The following table gives calculated values for the formation energy, net spin moment per atom and volume per atom of 11 crystals that contain silicon. The calculations were carried out in VASP with PBE.

| crystal | structure | formation energy (eV/atom) | net moment per atom (μB) | volume per atom (Å³) |
|---|---|---|---|---|
| Y2NiSiO6 | P4/mmm | -2.493 | 0.1 | 10.4 |
| Ti2Mn3Si | P6_3/mmc | -0.480 | 0.0 | 12.8 |
| YCrCo8Si4 | I4/mcm | -0.447 | 0.4 | 12.3 |
| Cr4Ir7Si6 | Im-3m | -0.410 | 0.7 | 14.4 |
| FeNiSi4 | P4/mmm | -0.370 | 0.0 | 13.1 |
| Ni3Mo2Si | P6_3/mmc | -0.336 | 0.0 | 12.2 |
| Mn2FeSi | Heusler | -0.281 | 0.5 | 11.0 |
| FePtSi | Fdd2 | -0.179 | 0.7 | 14.6 |
| SrMnSi2 | I4/mmm | -0.163 | 0.5 | 21.4 |
| CrSi2 | fluorite | 0.176 | 0.9 | 15.2 |
| TiSiSnC | Pmm2 | 0.417 | 0.3 | 17.6 |

The volume per atom ranges from 10.4 Å³ for Y2NiSiO6 to 21.4 Å³ for SrMnSi2. In most cases, a crystal whose volume per atom is larger also has a formation energy that is higher. The trend does not hold for Ti2Mn3Si and Mn2FeSi. Although the volume per atom of Ti2Mn3Si is larger (12.8 Å³ compared with 11.0 Å³), its formation energy of -0.480 eV/atom is lower than the -0.281 eV/atom of Mn2FeSi. Cr4Ir7Si6 and Ni3Mo2Si likewise do not follow the pattern. Of the two, Cr4Ir7Si6 has the larger volume per atom (14.4 Å³, compared with 12.2 Å³ for Ni3Mo2Si). Its formation energy, however, is lower, with -0.410 eV/atom for Cr4Ir7Si6 and -0.336 eV/atom for Ni3Mo2Si. Averaged over the 3 crystals that contain nickel, the volume per atom comes to 11.9 Å³, compared with 14.9 Å³ for the others.